Computed density and mean nearest-neighbour distance across crystals of space group Fd-3m

Using MACE 0.3.16 with MACE-MPA-0, we obtained the density and mean nearest-neighbour distance of 9 crystals of space group Fd-3m, listed below. The mean atomic mass comes from the formula alone and needs no calculation.

| crystal | density (g/cm³) | mean nearest-neighbour distance (Å) | mean atomic mass (u) |
|---|---|---|---|
| Ta3Ni2Si | 13.089 | 2.5441 | 115 |
| CoNi | 8.915 | 2.4929 | 59 |
| Ta2Cd2O7 | 7.952 | 2.0665 | 64 |
| Ta2Ge2O7 | 7.077 | 2.0715 | 56 |
| In3O4 | 6.503 | 2.2386 | 58 |
| PbSnS2 | 6.184 | 2.9539 | 98 |
| CsS2O6 | 4.715 | 1.9008 | 33 |
| Si3P4 | 2.860 | 2.3256 | 30 |
| MgAl | 2.188 | 3.0193 | 26 |

MgAl shows the largest mean nearest-neighbour distance in the table, at 3.0193 Å, while CsS2O6 shows the smallest, at 1.9008 Å. In this table, the mean nearest-neighbour distance and the density show no clear relation.